# Minimum optical phonon frequency, maximum zone-centre phonon frequency without LO shift and product of resistivity and mean free path of crystals that contain gold

For 16 crystals that contain gold, minimum optical phonon frequency, maximum zone-centre phonon frequency without LO shift and product of resistivity and mean free path were computed at the PBEsol level with VASP 6.6.1, as listed below.

| crystal | structure | min. optical phonon at Γ (cm⁻¹) | max. phonon at Γ, no LO shift (cm⁻¹) | resistivity × mean free path (×10⁻¹⁶ Ω m²) |
|---|---|---|---|---|
| Ni2Au | Immm | 138.0 | 234 | 6.118 |
| NbAu2 | I4/mmm | 134.4 | 197 | 12.855 |
| AuPd | P4/mmm | 128.7 | 195 | 9.146 |
| MnAu2 | I4/mmm | 115.0 | 190 | 11.614 |
| CoCuAuSn | P3m1 | 103.3 | 266 | 12.974 |
| AuRhSn2 | P-3m1 | 84.2 | 211 | 10.147 |
| Mg2AgAu | Heusler | 78.8 | 258 | 9.487 |
| InAuPtSn | P3m1 | 72.6 | 185 | 10.077 |
| InAuPd2 | P-3m1 | 67.3 | 219 | 10.995 |
| NbAu3 | P4/mmm | 67.0 | 206 | 8.783 |
| In2Cu2Au | P3m1 | 62.8 | 215 | 11.829 |
| LaAu | Cmcm | 59.6 | 122 | 16.418 |
| Ag2AuPd | P-6m2 | 44.6 | 196 | 9.609 |
| MgAuSn | P6_3mc | 43.5 | 218 | 13.512 |
| Ag2AuBi | P-6m2 | 31.4 | 155 | 11.080 |
| Ag2AuSb | P-6m2 | 30.3 | 156 | 9.619 |

LaAu has the largest product of resistivity and mean free path in the table, 16.418 ×10⁻¹⁶ Ω m², and Ni2Au the smallest, 6.118 ×10⁻¹⁶ Ω m². In this set, product of resistivity and mean free path shows no clear dependence on minimum optical phonon frequency.